# Table of shear modulus, formation energy and band gap for crystals of space group I-4

Below are 14 crystals of space group I-4 with their shear modulus, formation energy and band gap. All values were calculated with PBEsol using the unnamed plane-wave code.

\begin{tabular}{lrrr}
\hline
crystal & shear modulus (GPa) & formation energy (eV/atom) & band gap (eV) \\
\hline
Mg2SiGeN4 & 87 & -0.95 & 3.4 \\
Li2CuPS4 & 19 & -0.76 & 2.1 \\
AlAg2BS4 & 24 & -0.53 & 2.0 \\
MgZnGaAgS4 & 23 & -0.83 & 1.8 \\
LiCdAgSiS4 & 19 & -0.74 & 1.7 \\
Si4GeC5 & 179 & -0.14 & 1.4 \\
BeAg2GeS4 & 24 & -0.46 & 1.3 \\
LiIn2AgS4 & 16 & -0.70 & 1.2 \\
Al2CuAuS4 & 23 & -0.72 & 1.2 \\
Ag2AsPN4 & 61 & 0.19 & 1.2 \\
ZnAlGaSiAs4 & 43 & -0.27 & 1.1 \\
MgZnCd2Se4 & 18 & -0.75 & 1.1 \\
Hg2GeSnAs4 & 26 & 0.02 & 0.0 \\
BeCu2GeTe4 & 29 & -0.13 & 0.0 \\
\hline
\end{tabular}

At 0.19 eV/atom, the formation energy of Ag2AsPN4 is the highest formation energy here. The lowest formation energy is that of Mg2SiGeN4, at -0.95 eV/atom. There is a general tendency here: the formation energy is mostly lower where the band gap is larger. Si4GeC5 doesn't follow this tendency: its band gap is larger than that of MgZnCd2Se4 (1.4 eV against 1.1 eV), yet its formation energy is higher (-0.14 eV/atom against -0.75 eV/atom). For the 3 crystals that contain arsenic, the mean formation energy comes to -0.02 eV/atom. The remaining crystals average -0.61 eV/atom. Keep in mind that these results say nothing about whether each crystal can be made. Some are known only from calculations.